Crystals of space group P3m1: elastic constant C13, bulk modulus and Young's modulus

Here are 9 crystals of space group P3m1 with their elastic constant C13, bulk modulus and Young's modulus. The values come from PET-OMAD-S calculations run in UPET. Calculations like these don't tell us whether all of these crystals can actually be made. Some of them exist only on paper.

```
crystal     C13 (GPa)  bulk modulus (GPa)  Young's modulus (GPa)
CaMgTe2            23                26.7                   13.6
CaPb2BiAs          30                37.2                   13.2
Zn5CdTe6           26                45.5                   55.0
GaIn2SbAs2         31                49.6                   60.7
Cd6Te2SeS3         37                50.0                   40.6
Si2Ge3C            54                90.8                  128.5
CuAgPdBi           97                93.1                   41.2
YInN2              99               117.6                   94.3
InAu2Pd           133               125.4                   69.6
```

InAu2Pd has the highest elastic constant C13 in the table at 133 GPa, and CaMgTe2 the lowest at 23 GPa. There is a rough trend. A higher bulk modulus usually comes with a higher elastic constant C13.

This does not hold for Zn5CdTe6 and CaPb2BiAs, though: the bulk modulus of Zn5CdTe6 is higher (45.5 GPa compared with 37.2 GPa), yet its elastic constant C13 is lower than that of CaPb2BiAs (26 GPa compared with 30 GPa). 3 of the crystals contain tellurium. Their elastic constant C13 averages 29 GPa, while the others come to 74 GPa.